# Table of mean nearest-neighbour distance and surface energy for films with (11-20) faces

For 12 films with (11-20) faces, the mean nearest-neighbour distance and surface energy were calculated with PET-OMAD-S+D3(BJ) using UPET 0.3.1, and the results are collected below.

```
crystal             crystal structure    film  mean nearest-neighbour distance (Å)  surface energy (J/m²)
ZnCdTeSe(11-20)                  P3m1   4.3 Å                               2.4771                    0.4
Zn4CdTe2Se3(11-20)                R3m   4.2 Å                               2.4446                    0.5
Cd2SeS(11-20)                     R3m   4.2 Å                               2.4768                    0.5
MgZnSeS(11-20)                    R3m   8.1 Å                               2.3411                    0.6
ZnS(11-20)                   wurtzite   3.8 Å                               2.2402                    0.7
GaInSbAs(11-20)                  P3m1  10.7 Å                               2.5211                    0.7
Al2InSb3(11-20)                  P3m1   6.6 Å                               2.6680                    0.8
GaP(11-20)                   wurtzite   5.7 Å                               2.3154                    1.1
AlGa2P3(11-20)                   P3m1   5.8 Å                               2.3207                    1.3
CdSnO3(11-20)                     R-3  11.0 Å                               2.0660                    1.5
ScGaN2(11-20)                    P3m1   8.4 Å                               1.9369                    1.8
MgZnO2(11-20)                    R-3m   7.6 Å                               2.0382                    2.5
```

The mean nearest-neighbour distance is largest for Al2InSb3(11-20), at 2.6680 Å, and smallest for ScGaN2(11-20), at 1.9369 Å. Crystals with a larger mean nearest-neighbour distance tend to have a lower surface energy. Compared with Zn4CdTe2Se3(11-20), Al2InSb3(11-20) has a larger mean nearest-neighbour distance (2.6680 Å versus 2.4446 Å) and yet a higher surface energy (0.8 J/m² versus 0.5 J/m²).